### Band gap and effective hole mass for crystals that contain tellurium

Here we look at 8 crystals that contain tellurium. For each one, the table gives the band gap and effective hole mass, calculated with AM05 using SIESTA.

```
crystal             band gap (eV)  hole mass (mₑ)
PbTe (rock salt)              0.8             0.1
ZnCd3Te3Se (Amm2)             0.7             0.2
MgPbTeSe (R3m)                0.6             0.3
CaTe (rock salt)              1.6             0.3
Mg3Zn3TeSe5 (P31m)            1.9             0.3
BaTe (rock salt)              2.0             0.4
Mg3ZnTe3Se (R3m)              1.9             0.4
Rb2TeCl6 (Fm-3m)              2.5             2.3
```

The largest band gap belongs to Rb2TeCl6 (2.5 eV), and the smallest to MgPbTeSe (0.6 eV). As a general tendency, the band gap is larger where the effective hole mass is larger. The trend is not followed by MgPbTeSe and PbTe. The effective hole mass of MgPbTeSe is larger (0.3 mₑ, against 0.1 mₑ for PbTe), while the band gap of MgPbTeSe, at 0.6 eV, is smaller than the 0.8 eV of PbTe. Band gaps from AM05 tend to come out smaller than measured values.